## Table of mean nearest-neighbour distance and surface energy for films that contain zinc

Here are 14 films that contain zinc. The columns show mean nearest-neighbour distance and surface energy. These are calculated values. The method is MACE-MPA-0, and the program is MACE 0.3.16.

| crystal | crystal structure | film | mean nearest-neighbour distance (Å) | surface energy (J/m²) |
|---|---|---|---|---|
| TiZn(110) | CsCl type | 11.0 Å | 2.693 | 1.72 |
| ZnSiO3(100) | C2/m | 17.8 Å | 1.810 | 1.44 |
| ZrHfZn2(110) | P4mm | 4.3 Å | 2.802 | 1.32 |
| ZnGeO3(11-20) | R-3 | 7.5 Å | 1.899 | 0.97 |
| ZnAl2(10-10) | CdI2 type | 12.1 Å | 2.748 | 0.78 |
| YZnAsO(100) | P4/nmm | 4.0 Å | 2.296 | 0.71 |
| MgZn2Cd3O6(10-10) | P31m | 5.1 Å | 1.987 | 0.68 |
| ZnBe3TeSe2S(010) | Cm | 7.6 Å | 2.169 | 0.42 |
| ZnIn2Se4(101) | I-42m | 10.5 Å | 2.508 | 0.38 |
| Mg3ZnS4(110) | P4/mmm | 5.1 Å | 2.499 | 0.32 |
| Zn4CdSe5(100) | I-4m2 | 8.2 Å | 2.463 | 0.30 |
| Zn4SeS3(010) | Cm | 3.9 Å | 2.295 | 0.30 |
| ZnCdSe2(11-20) | R3m | 6.3 Å | 2.494 | 0.28 |
| ZnHgSeS(11-20) | R3m | 8.3 Å | 2.411 | 0.22 |

The top value of the mean nearest-neighbour distance belongs to ZrHfZn2(110): 2.802 Å. The bottom value belongs to ZnSiO3(100): 1.810 Å. The surface energy and the mean nearest-neighbour distance show no clear relation in this table.